**Data set: films that contain aluminium and their ionisation energy and minimum direct gap**

The ionisation energy and minimum direct gap of 10 films that contain aluminium are given below. These values come from calculations with PBE in SIESTA. The geometries used here come from an earlier relaxation with PBEsol.

| crystal | crystal structure | film | ionisation energy (eV) | minimum direct gap (eV) |
|---|---|---|---|---|
| CaAl2Si2(11-20) | P-3m1 | 8.3 Å | 3.64 | 0.9 |
| Sc2AlGaN4(11-20) | P3m1 | 5.0 Å | 4.14 | 1.8 |
| Al6SeC3S2(10-10) | P31m | 10.4 Å | 4.62 | 1.6 |
| AlGa4Sb5(11-20) | R3m | 4.3 Å | 4.71 | 1.4 |
| AlIn4Sb2P3(010) | R3m | 8.6 Å | 4.87 | 1.2 |
| Al6SbAs3P2(010) | Cm | 12.1 Å | 4.95 | 1.2 |
| Al5As2P3(110) | – | 10 Å, As at the surface | 5.33 | 1.3 |
| Al2GaIn2P5(11-20) | R3m | 8.0 Å | 5.37 | 1.6 |
| Al2GaAsP2(11-20) | P3m1 | 3.9 Å | 5.57 | 2.2 |
| AlGa4N5(100) | I-4 | 14.1 Å | 5.59 | 0.2 |

Plotting the minimum direct gap against the ionisation energy would give a scattered picture. In this table the two show no clear connection. For Al2GaAsP2(11-20) the minimum direct gap is 2.2 eV, the largest value in the table. For AlGa4N5(100) it is 0.2 eV, the smallest value.